**Crystals of four elements: calculated density, formation energy and density of states near the Fermi level**

This table gives the density, formation energy and density of states near the Fermi level for 14 crystals of four elements. The values come from calculations with PBE+D3(BJ), done in VASP.

\begin{tabular}{lrrr}
\hline
crystal & density (g/cm³) & formation energy (eV/atom) & DOS within 0.2 eV of the Fermi level (states/eV per atom) \\
\hline
VSBrCl (Imm2) & 3.67 & -0.8769 & 0.595 \\
ScInGeS (P3m1) & 4.49 & -0.7005 & 0.211 \\
ZnSiGe2Te2 (R3m) & 5.24 & 0.0512 & 0.238 \\
NbPtSnS6 (Cm) & 5.57 & -0.6263 & 0.401 \\
ScNbSb2Cl2 (P-6m2) & 5.64 & -0.6516 & 0.760 \\
In2B3PN4 (R3m) & 5.70 & -0.1902 & 0.201 \\
NbMo2Se3S3 (P3m1) & 6.10 & -0.8879 & 0.284 \\
TaSn2Se3S3 (P3m1) & 6.16 & -0.5605 & 0.244 \\
TiSn2Te3Se3 (P3m1) & 6.36 & -0.4124 & 0.435 \\
ZrMoPBr (Pmm2) & 6.69 & -0.6420 & 0.493 \\
HfTiPtSe6 (P3m1) & 7.56 & -0.9230 & 0.227 \\
HfNbTe2Se2 (P3m1) & 7.63 & -0.7598 & 0.674 \\
TaMoTe2S2 (P-6m2) & 7.82 & -0.7123 & 0.584 \\
ZrPt2Te5Se (P3m1) & 8.76 & -0.6112 & 0.309 \\
\hline
\end{tabular}

The density does not follow the density of states near the Fermi level in any clear way in this table. The 6 crystals that contain selenium have a mean density of 7.09 g/cm³. For the others, the mean is 5.60 g/cm³.

Compare VSBrCl with TaMoTe2S2. Their values of density of states near the Fermi level are close, at 0.595 states/eV per atom and 0.584 states/eV per atom. Their values of density are not: 3.67 g/cm³ and 7.82 g/cm³. The density ranges from 3.67 g/cm³ for VSBrCl to 8.76 g/cm³ for ZrPt2Te5Se.